Iridium vacancies: maximum shift of a host atom, defect formation energy and outward shift of the neighbours

For 16 iridium vacancies, the maximum shift of a host atom, defect formation energy and outward shift of the neighbours given here were computed at the PET-OMat-S level using UPET 0.3.1.

```
crystal      crystal structure                                      defect  max. shift of a host atom (Å)  defect formation energy (eV)  mean outward shift of neighbours (Å)
Al4CoCu2Ir                Cmm2                Ir vacancy, cell of 31 atoms                          0.081                          3.12                                 -0.02
PtIr7                     Cmmm  Ir vacancy (site 3 of 4), cell of 31 atoms                          0.062                          1.60                                 -0.03
Al4CuIr                   I422                Ir vacancy, cell of 23 atoms                          0.137                          2.63                                 -0.08
LaIrSi3                   I4mm                Ir vacancy, cell of 24 atoms                          0.196                          3.89                                 -0.08
NiIrSi2                   Pmm2                Ir vacancy, cell of 31 atoms                          0.094                          2.11                                 -0.06
TiIrSi2                 Pmc2_1                Ir vacancy, cell of 31 atoms                          1.047                          1.37                                 -0.15
La2CuIr4Si3              P-4m2  Ir vacancy (site 2 of 3), cell of 29 atoms                          0.130                          2.60                                 -0.03
Zr2PtIr3Si4              P-4m2  Ir vacancy (5-fold site), cell of 39 atoms                          0.216                          2.52                                 -0.20
PtIrMo6                   Pm-3                Ir vacancy, cell of 31 atoms                          0.043                          3.38                                 -0.04
Pt7Ir                     Cmmm                Ir vacancy, cell of 31 atoms                          0.060                          0.64                                 -0.04
CuIr                    P4/mmm                Ir vacancy, cell of 31 atoms                          0.070                          0.83                                 -0.02
Mg2GaIr4Sb                R-3m  Ir vacancy (8-fold site), cell of 31 atoms                          0.331                          0.30                                 -0.12
FeIr3               Cu3Au type                Ir vacancy, cell of 31 atoms                          0.028                          1.91                                 -0.02
IrRu                      R-3m                Ir vacancy, cell of 31 atoms                          0.017                          2.56                                 -0.01
TaIr3               Cu3Au type                Ir vacancy, cell of 31 atoms                          0.054                          3.13                                 -0.02
Al6CoIr5                  Cmmm  Ir vacancy (site 2 of 3), cell of 35 atoms                          0.138                          1.72                                 -0.13
```

Of all entries, the Ir vacancy in LaIrSi3 shows the highest defect formation energy (3.89 eV). At the other end stands the Ir vacancy in Mg2GaIr4Sb, with 0.30 eV. The defect formation energies and maximum shifts of a host atom listed here do not follow each other in any evident way.